Values of distance to the site's neighbours, gap between filled and empty levels and substitution energy obtained for bismuth-doped crystals

Using the unnamed code with r2SCAN+D3(BJ)-ATM, the distance to the site's neighbours, gap between filled and empty levels and substitution energy were computed for 14 bismuth-doped crystals. The table below summarises the results.

| crystal | crystal structure | defect | mean distance to neighbours (Å) | gap between filled and empty levels (eV) | substitution energy (eV) |
|---|---|---|---|---|---|
| Ba3In2SeO5 | P4/mmm | Bi-doped, cell of 44 atoms | 3.90 | 0.0 | 3.343 |
| Sb2AsS2 | C2/m | Bi-doped, cell of 30 atoms | 2.86 | 0.4 | 0.261 |
| Mo2Te3Se | P3m1 | Bi-doped, cell of 24 atoms | 2.82 | 0.0 | 1.952 |
| Ga4SnSb2Te | I-42m | Bi-doped, cell of 32 atoms | 2.73 | 0.0 | 0.959 |
| GaS | R-3m | Bi-doped, cell of 52 atoms | 2.63 | 0.0 | 3.103 |
| ZrO2 | P2_1/c | Bi-doped, cell of 48 atoms | 2.26 | 0.3 | 8.867 |
| CdSnO3 | Pnma | Bi-doped, cell of 40 atoms | 2.18 | 0.0 | 3.182 |
| TiO2 | I4_1/amd | Bi-doped, cell of 30 atoms | 2.15 | 0.3 | 8.286 |
| SiGe5N8 | Pm | Bi-doped, cell of 28 atoms | 2.13 | 0.0 | 5.165 |
| ScTaO4 | P2/c | Bi-doped, cell of 24 atoms | 2.10 | 2.8 | 8.114 |
| ZrGeO4 | P4/nbm | Bi-doped, cell of 24 atoms | 2.09 | 0.2 | 3.926 |
| In2Ge2O7 | C2/m | Bi-doped, cell of 33 atoms | 2.08 | 0.5 | 4.070 |
| ZrSiO4 | I4_1/amd | Bi-doped, cell of 48 atoms | 2.03 | 0.7 | 9.605 |
| ScVO4 | I4_1/a | Bi-doped, cell of 24 atoms | 2.00 | 2.3 | 6.582 |

The substitution energy ranged from 0.261 eV for Bi-doped Sb2AsS2 to 9.605 eV for Bi-doped ZrSiO4. The table showed a tendency for the distance to the site's neighbours to be smaller in crystals where the substitution energy was higher. Compared with Bi-doped ZrGeO4, Bi-doped ZrO2 had a higher substitution energy, 8.867 eV against 3.926 eV, and yet a larger distance to the site's neighbours, 2.26 Å against 2.09 Å, contrary to the tendency. The defects considered here were neutral. Their energies were calculated for atoms exchanged with the pure elements.